For 8 crystals that contain niobium, the transverse speed of sound, elastic constant C13 and elastic constant C33 were obtained from PET-OMAD-S calculations in UPET and are collected in the following table.

| crystal | transverse speed of sound (km/s) | C13 (GPa) | C33 (GPa) |
|---|---|---|---|
| ZrNbB4 (P6/mmm) | 5.5 | 141.86 | 345.87 |
| HfNb3B8 (P6/mmm) | 4.9 | 176.77 | 341.63 |
| TiNb2N3 (P-6m2) | 4.8 | 143.29 | 663.29 |
| ZrTiNbN3 (P3m1) | 4.3 | 216.28 | 371.69 |
| TiNb4AlC2 (P-6m2) | 3.4 | 90.14 | 289.18 |
| NbGaC2 (P6_3mc) | 3.1 | 95.22 | 248.23 |
| Hf3Nb2Al3 (P6_3/mcm) | 2.4 | 77.01 | 177.25 |
| YNb (WC type) | 1.4 | 59.90 | 147.03 |

A higher elastic constant C33 is generally accompanied by a higher transverse speed of sound, although the trend is not strict. Contrary to this tendency, TiNb2N3 has a higher elastic constant C33 than ZrNbB4 (663.29 GPa against 345.87 GPa), while its transverse speed of sound is lower (4.8 km/s against 5.5 km/s). The lowest transverse speed of sound is obtained for YNb, with 1.4 km/s, and the highest for ZrNbB4, with 5.5 km/s.